Mean nearest-neighbour distance and longitudinal speed of sound for a set of crystals that contain barium

This table holds 7 crystals that contain barium. The mean nearest-neighbour distance and longitudinal speed of sound shown for each were calculated with PBE+D3 in CP2K.

| crystal | mean nearest-neighbour distance (Å) | longitudinal speed of sound (km/s) |
|---|---|---|
| Ba2S3 (I4_1md) | 2.72 | 3.594 |
| BaSeS (Cc) | 2.60 | 3.413 |
| BaLi2 (P6/mmm) | 3.36 | 2.848 |
| BaLi4Se2I2 (P4/mmm) | 2.75 | 3.196 |
| Ba2O3 (I4_1md) | 2.21 | 4.060 |
| BaSb2 (P6/mmm) | 3.26 | 2.821 |
| BaHg (CsCl type) | 3.59 | 2.401 |

I see a tendency for longitudinal speed of sound and mean nearest-neighbour distance to move in opposite directions, with some exceptions. Compare Ba2S3 with BaSeS: with longitudinal speed of sound values of 3.594 km/s and 3.413 km/s, the longitudinal speed of sound of Ba2S3 is higher. Its mean nearest-neighbour distance, however, is larger, at 2.72 Å against 2.60 Å. No crystal in the table has a mean nearest-neighbour distance above that of BaHg (3.59 Å) or below that of Ba2O3 (2.21 Å).